# Results for crystals that contain titanium: Fermi velocity, phonon-limited resistivity at 300 K and mean nearest-neighbour distance

This table gives calculated values of the Fermi velocity, phonon-limited resistivity at 300 K and mean nearest-neighbour distance for 7 crystals that contain titanium. All values come from r2SCAN calculations run in the unnamed plane-wave code.

| crystal | structure | mean Fermi velocity (×10⁵ m/s) | resistivity from phonons at 300 K (μΩ cm) | mean nearest-neighbour distance (Å) |
|---|---|---|---|---|
| TiW3 | Fm-3m | 5.87 | 8 | 2.736 |
| TiPd2 | Immm | 4.12 | 12 | 2.675 |
| ZrTi2C | Cmmm | 3.02 | 30 | 2.158 |
| ZrTi2O | Cmmm | 3.15 | 29 | 2.145 |
| TiN | NiAs type | 4.53 | 17 | 2.143 |
| ZrTi2N | Cmmm | 3.80 | 20 | 2.119 |
| TiN | P6_3/mmc | 4.87 | 19 | 2.018 |

The phonon-limited resistivity at 300 K ranges from 8 μΩ cm for TiW3 to 30 μΩ cm for ZrTi2C. If you compare the Fermi velocity and the phonon-limited resistivity at 300 K column, you will see that a higher Fermi velocity mostly goes with a lower phonon-limited resistivity at 300 K. TiN (P6_3/mmc) and TiPd2 go against this tendency. The Fermi velocity is 4.87 ×10⁵ m/s for TiN (P6_3/mmc) and 4.12 ×10⁵ m/s for TiPd2, so it is higher for TiN (P6_3/mmc), but the phonon-limited resistivity at 300 K of TiN (P6_3/mmc) is higher: 19 μΩ cm compared with 12 μΩ cm.